Computed mean nearest-neighbour distances for crystals of two elements

Listed here are 14 crystals of two elements together with their mean nearest-neighbour distances, which were computed with PET-OMat-S using UPET 0.3.1. Unlike the other columns, the mean atomic mass is derived from the formula rather than calculated.

| crystal | structure | mean nearest-neighbour distance (Å) | mean atomic mass (u) |
|---|---|---|---|
| Si5C3 | Cm | 1.8652 | 22.1 |
| CrFe3 | P4/mmm | 2.4554 | 54.9 |
| YHg | rock salt | 3.0837 | 144.7 |
| Li7Mo | Fm-3m | 2.9401 | 18.1 |
| RuS2 | Pnnm | 2.2731 | 55.1 |
| B4C | R-3m | 1.6219 | 11.1 |
| ScTa | P-3m1 | 3.0186 | 113.0 |
| Ga2Pt | antifluorite | 2.6069 | 111.5 |
| V7Ru | I4/mmm | 2.5706 | 57.2 |
| Ti3S2 | R32 | 2.4079 | 41.5 |
| Ag2Mo5 | Fmmm | 2.7012 | 99.4 |
| Rb3Bi | Fm-3m | 3.9607 | 116.3 |
| Si3Sn | P2_1/m | 2.4314 | 50.7 |
| BaSi2 | I4_1/amd | 2.6665 | 64.5 |

In general, a larger mean nearest-neighbour distance goes along with a higher mean atomic mass in this set. This is not without exceptions. Li7Mo, whose mean nearest-neighbour distance of 2.9401 Å is larger than that of RuS2 (2.2731 Å), has a mean atomic mass of 18.1 u, which is lower than the 55.1 u of RuS2.